This report covers 17 crystals that contain nitrogen. Their minimum direct gaps were obtained from LDA calculations carried out with CP2K. We did not relax the structures with the same method. They had been relaxed with r2SCAN+rVV10 before these calculations. The mean atomic mass is included for reference and is simply worked out from the formula of each crystal.

\begin{tabular}{lrrr}
\hline
crystal & structure & mean atomic mass (u) & minimum direct gap (eV) \\
\hline
GaIn2N3 & Cmcm & 57 & 0.181 \\
InBN2 & C2/m & 38 & 0.194 \\
Al3B5P2N6 & P3m1 & 18 & 0.212 \\
InBN2 & Pmm2 & 38 & 0.339 \\
ScB2N3 & Cmcm & 18 & 0.339 \\
InB2PN2 & Amm2 & 33 & 0.731 \\
ScBN2 & Pmm2 & 21 & 0.825 \\
GaB2PN2 & Amm2 & 25 & 0.902 \\
B2PN & C2/m & 17 & 1.094 \\
H2C9S2I2N2 & P-1 & 27 & 1.394 \\
AlBN2 & P-6m2 & 16 & 1.699 \\
AlBN2 & P3m1 & 16 & 1.909 \\
GaBN2 & Pmm2 & 27 & 2.441 \\
GaB2N3 & Cmcm & 22 & 2.562 \\
AlBN2 & P-62m & 16 & 2.583 \\
AlB2N3 & Cm & 15 & 2.885 \\
AlBN2 & C2/m & 16 & 3.120 \\
\hline
\end{tabular}

- There is a tendency in the table: a higher mean atomic mass mostly comes with a smaller minimum direct gap.
- The tendency does not hold for H2C9S2I2N2 and Al3B5P2N6. The mean atomic mass of H2C9S2I2N2 is higher, 27 u compared with 18 u, but its minimum direct gap, 1.394 eV, is larger than that of Al3B5P2N6, 0.212 eV.
- For the 4 crystals that contain indium, the minimum direct gap averages 0.361 eV, compared with 1.690 eV for all the others.
- The minimum direct gap spans the range from 0.181 eV for GaIn2N3 to 3.120 eV for AlBN2 (C2/m).